Selected crystals of two elements and their calculated maximum zone-centre phonon frequency without LO shift and effective electron mass

Calculations with PBE in GPAW provided the maximum zone-centre phonon frequency without LO shift and effective electron mass of the 8 crystals of two elements collected in the following table. The mean atomic mass requires no calculation of the crystal, since it is fixed by the chemical formula.

| crystal | structure | max. phonon at Γ, no LO shift (cm⁻¹) | mean atomic mass (u) | electron mass (mₑ) |
|---|---|---|---|---|
| AlN | zinc blende | 638.21 | 20.5 | 0.37 |
| MgTe | wurtzite | 255.35 | 76.0 | 0.17 |
| SiO2 | P6_222 | 1192.87 | 20.0 | 0.51 |
| BaTe | rock salt | 88.45 | 132.5 | 0.37 |
| Ge3N4 | P6_3/m | 904.76 | 39.1 | 0.23 |
| InP | zinc blende | 286.47 | 72.9 | 0.04 |
| HgS | P3_221 | 333.21 | 116.3 | 0.69 |
| SnO2 | Pbcn | 680.60 | 50.2 | 0.17 |

The largest effective electron mass in the table belongs to HgS, with 0.69 mₑ. The smallest effective electron mass is that of InP, with 0.04 mₑ. No evident connection between the effective electron mass and the maximum zone-centre phonon frequency without LO shift can be discerned in these data.